Crystals of space group P6_222, calculated maximum zone-centre phonon frequency without LO shift and band gap

For 10 crystals of space group P6_222, Quantum ESPRESSO 7.5 calculations at the PBEsol level give the maximum zone-centre phonon frequency without LO shift and band gap shown below. PBEsol usually gives band gaps smaller than those measured.

| crystal | max. phonon at Γ, no LO shift (cm⁻¹) | band gap (eV) |
|---|---|---|
| BeF2 | 875.1 | 8.125 |
| MgF2 | 621.4 | 6.509 |
| CO2 | 1240.2 | 6.240 |
| ZnF2 | 608.6 | 4.199 |
| CdF2 | 541.8 | 3.695 |
| TiO2 | 977.3 | 3.431 |
| SiS2 | 568.6 | 1.976 |
| SiSe2 | 473.5 | 0.924 |
| CrSi2 | 483.3 | 0.332 |
| WSi2 | 420.4 | 0.000 |

The band gap is largest for BeF2, at 8.125 eV, and smallest for WSi2, at 0.000 eV. Crystals with a higher maximum zone-centre phonon frequency without LO shift mostly have a larger band gap as well.

Against this tendency, the maximum zone-centre phonon frequency without LO shift of CO2 exceeds that of BeF2 (1240.2 cm⁻¹ against 875.1 cm⁻¹), while its band gap is smaller: 6.240 eV against 8.125 eV. For the 4 crystals that contain silicon, the mean band gap comes to 0.808 eV. The remaining crystals give 5.367 eV.